Calculated work function, mean nearest-neighbour distance and surface energy of films that contain silicon

Calculated with PBEsol in GPAW, the work function, mean nearest-neighbour distance and surface energy of 11 films that contain silicon are summarized in the following table.

| crystal | crystal structure | film | work function (eV) | mean nearest-neighbour distance (Å) | surface energy (J/m²) |
|---|---|---|---|---|---|
| Si3C(11-20) | P3m1 | 5.1 Å | 5.143 | 1.9739 | 1.05 |
| Ta3Si2Ge4(001) | C222 | 13.3 Å | 4.389 | 2.6128 | 2.00 |
| LaRu2Si2(100) | I4/mmm | 8.4 Å | 4.261 | 2.5132 | 2.18 |
| ZrTaSi4(110) | F222 | 6.4 Å | 4.151 | 2.5020 | 2.54 |
| CoNiSi(100) | Pnma | 9.8 Å | 4.455 | 2.2815 | 2.58 |
| Si2Ge3Pb(010) | Imm2 | 6.1 Å | 4.752 | 2.4740 | 0.98 |
| NiIrSi4(11-20) | R-3m | 5.9 Å | 4.916 | 2.3256 | 1.56 |
| ZrBeSi(11-20) | P6_3/mmc | 3.7 Å | 4.274 | 2.3470 | 2.42 |
| Ti2SiGe(010) | P-6m2 | 7.0 Å | 3.463 | 2.4430 | 1.73 |
| Zr2Si(101) | I4/mcm | 8.2 Å | 3.395 | 2.7092 | 2.21 |
| MoSi(001) | P2_13 | 7.3 Å | 4.259 | 2.4970 | 2.46 |

Zr2Si(101) shows the largest mean nearest-neighbour distance in the set, 2.7092 Å, and Si3C(11-20) the smallest, 1.9739 Å. A larger work function mostly goes together with a smaller mean nearest-neighbour distance. One departure from this trend involves Ta3Si2Ge4(001) and Ti2SiGe(010): although the work function of Ta3Si2Ge4(001) is larger (4.389 eV versus 3.463 eV), its mean nearest-neighbour distance, 2.6128 Å, is larger than that of Ti2SiGe(010), 2.4430 Å.